**Calculated lattice parameter a, density and minimum optical phonon frequency for crystals of space group P6/mmm that contain palladium**

The table below lists lattice parameter a, density and minimum optical phonon frequency for 6 crystals of space group P6/mmm that contain palladium. These are calculated values, obtained with PBEsol using the unnamed plane-wave code.

| crystal | a (Å) | density (g/cm³) | min. optical phonon at Γ (cm⁻¹) |
|---|---|---|---|
| LaAl3Pd2 | 5.469 | 6.58 | 112.9 |
| LaGa3Pd2 | 5.393 | 8.67 | 66.8 |
| LaPd2Si3 | 5.341 | 7.14 | 41.9 |
| CaPd5 | 5.257 | 9.05 | 51.0 |
| ThPd2H2 | 4.616 | 11.25 | 57.0 |
| PdC6 | 4.312 | 4.49 | −104.4 |

- The minimum optical phonon frequency and the lattice parameter a broadly move together here. A higher minimum optical phonon frequency usually means a larger lattice parameter a, though not in every case.
- An example that does not fit is ThPd2H2 against LaPd2Si3: 57.0 cm⁻¹ against 41.9 cm⁻¹ in minimum optical phonon frequency, but 4.616 Å against 5.341 Å in lattice parameter a, so the lattice parameter a of ThPd2H2 is smaller.
- The 3 crystals that contain lanthanum have a mean lattice parameter a of 5.401 Å, while the rest average 4.728 Å.
- The largest lattice parameter a in the table belongs to LaAl3Pd2 (5.469 Å), and the smallest to PdC6 (4.312 Å).

In the table of phonon frequencies, a negative value stands for an imaginary frequency. When one appears, the structure is not stable in this form.